## Calculated band gap, lattice parameter a and density across crystals with the rutile structure

We computed band gap, lattice parameter a and density with OFR2 in VASP for 7 crystals with the rutile structure, and the table gives the results.

```
crystal	band gap (eV)	a (Å)	density (g/cm³)
VS2	0.0	5.677	3.739
K2O	0.6	6.018	2.066
Rb2O	0.2	6.393	3.481
IrO2	0.0	4.495	11.605
RuO2	0.0	4.473	7.110
SnO2	1.0	4.768	6.849
RuSe2	0.0	5.604	7.163
```

Looking at the lattice parameter a, Rb2O sits at the top with 6.393 Å, while RuO2 is at the bottom with 4.473 Å. For most of these crystals, a larger lattice parameter a goes along with a lower density. The tendency does not hold for Rb2O compared with K2O. Although the lattice parameter a of Rb2O is larger, at 6.393 Å against 6.018 Å, its density of 3.481 g/cm³ is higher than the 2.066 g/cm³ of K2O.